The table lists the Young's modulus, Debye temperature and band gap of 11 crystals that contain calcium. All values were calculated with PBEsol in Quantum ESPRESSO.

\begin{tabular}{lrrrr}
\hline
crystal & structure & Young's modulus (GPa) & elastic Debye temperature (K) & band gap (eV) \\
\hline
Ca2MgC3N6 & C2/m & 62.6 & 440.96 & 3.59 \\
CaZrO3 & cubic perovskite & 223.2 & 621.99 & 3.30 \\
Ca2MgSO6 & Fm-3m & 250.5 & 782.22 & 2.91 \\
CaNbNO2 & P4mm & 120.4 & 451.75 & 1.58 \\
Ca3GeSe4 & Pm-3m & 83.7 & 317.94 & 0.72 \\
CaMgGe & half-Heusler & 74.9 & 358.90 & 0.66 \\
Ca2Sn & antifluorite & 52.9 & 263.41 & 0.62 \\
Ca3Ga & Fm-3m & 33.2 & 235.57 & 0.00 \\
CaScSiH & P-6m2 & 69.0 & 404.37 & 0.00 \\
CaGe & Cmcm & 88.7 & 349.87 & 0.00 \\
Ca3Cd2Hg & P-3m1 & 56.8 & 221.06 & 0.00 \\
\hline
\end{tabular}

For Young's modulus, Ca2MgSO6 stands at the top with 250.5 GPa. Ca3Ga stands at the bottom with 33.2 GPa. A trend links the two properties. When the Debye temperature is higher, the Young's modulus is usually higher as well. An exception is Ca2MgC3N6. Its Debye temperature of 440.96 K is higher than the 317.94 K of Ca3GeSe4. Its Young's modulus of 62.6 GPa is lower than the 83.7 GPa of Ca3GeSe4. The mean Young's modulus is 198.0 GPa among the 3 crystals that contain oxygen and 65.2 GPa among the remaining ones.